Here we summarize PBEsol calculations in VASP of the density and formation energy for 11 crystals of space group Immm that contain nitrogen. The column with the mean atomic mass needs no calculation, since it follows from the formula.

```
crystal     density (g/cm³)  mean atomic mass (u)  formation energy (eV/atom)
Hf3V2N5               11.44                    71                       −1.62
Hf3Ti2N5              10.99                    70                       −1.95
Hf2TiNb2N5            10.34                    66                       −1.67
Zr2Hf2TiN5             9.76                    66                       −1.94
Zr3V2N5                6.92                    45                       −1.55
Y2ScN3                 5.51                    44                       −1.90
Zr3Ti2N5               6.72                    44                       −1.91
Y3Al2N5                5.29                    39                       −1.36
Sc2ZrN3                5.43                    37                       −2.10
Ti3V2N5                5.84                    32                       −1.65
Sc2InB2N5              5.01                    30                       −0.16
```

There is a tendency for the mean atomic mass and the density to rise together, so a higher mean atomic mass usually comes with a higher density. The trend does not hold for Y3Al2N5 and Ti3V2N5. With 39 u against 32 u, Y3Al2N5 has the higher mean atomic mass, and still its density, at 5.29 g/cm³, is lower than that of Ti3V2N5, at 5.84 g/cm³. The atoms of Y3Al2N5 are heavier, yet it is the less dense of the two. The reason is that they take up more room: 12.26 Å³ per atom against 8.96 Å³ for Ti3V2N5. Of all the crystals listed, Hf3V2N5 has the highest density (11.44 g/cm³) and Sc2InB2N5 the lowest (5.01 g/cm³). Along Ti3V2N5 5.84 g/cm³, Zr3V2N5 6.92 g/cm³, Hf3V2N5 11.44 g/cm³, where one element moves down its group and the rest stays the same, the density goes up at every step.